Calculated maximum zone-centre phonon frequency without LO shift, elastic constant C12 and elastic constant C44 of crystals that contain nickel

For 21 crystals that contain nickel, the maximum zone-centre phonon frequency without LO shift, elastic constant C12 and elastic constant C44 were calculated with EAM in LAMMPS 22 Jul 2025. The values are given below.

```
crystal      structure  max. phonon at Γ, no LO shift (cm⁻¹)  C12 (GPa)  C44 (GPa)
CoNi2Pd         I4/mmm                                279.01      145.4      86.53
Co2NiPt            R3m                                296.53      148.6      53.74
NiPd           WC type                                248.09      136.7      34.74
Fe5Co4Ni          R-3m                                286.25      127.1      55.74
Fe2Co3Ni          P3m1                                303.20      112.2      42.74
AlCoNi            P3m1                                345.61      148.8      65.02
Fe2Co2NiPt      P4/mmm                                285.36      184.2     120.22
Fe2Co2Ni3         I4mm                                303.55       57.4     107.84
CoNi3           P4/mmm                                287.49      165.6      98.85
Fe2CoNi2          I4mm                                289.57       56.7     111.40
Ni2Au           I4/mmm                                221.12      139.3      83.41
FeCo2Ni4Pt        P4mm                                306.87      155.2     110.34
Co2NiCu          P-6m2                                306.06      135.1      53.91
FeCoNiPt          P4mm                                295.65      128.3     103.13
NiCu2Pt         P4/mmm                                278.42      172.0      87.38
Fe4CoNiPt2         R3m                                281.11      171.1      62.62
FeNi2Au           R-3m                                268.32      106.8      37.31
NiCu3       Cu3Au type                                288.91      110.3      91.41
Co6Ni5Cu          P3m1                                314.35      141.8      57.99
FeCoNi2        Heusler                                273.83      140.2     109.31
FeCo2Ni         I4/mmm                                312.49      140.1     108.11
```

The elastic constant C12 is of no clear help in judging the elastic constant C44 for these crystals. Of all entries, the elastic constant C12 is highest for Fe2Co2NiPt, at 184.2 GPa, and lowest for Fe2CoNi2, at 56.7 GPa.

Mean elastic constant C12: 159.9 GPa for the 6 crystals that contain platinum, 124.2 GPa for all others. For Co6Ni5Cu and FeCo2Ni, the elastic constants C12 nearly coincide at 141.8 GPa and 140.1 GPa, whereas the elastic constant C44 is 57.99 GPa for Co6Ni5Cu and 108.11 GPa for FeCo2Ni.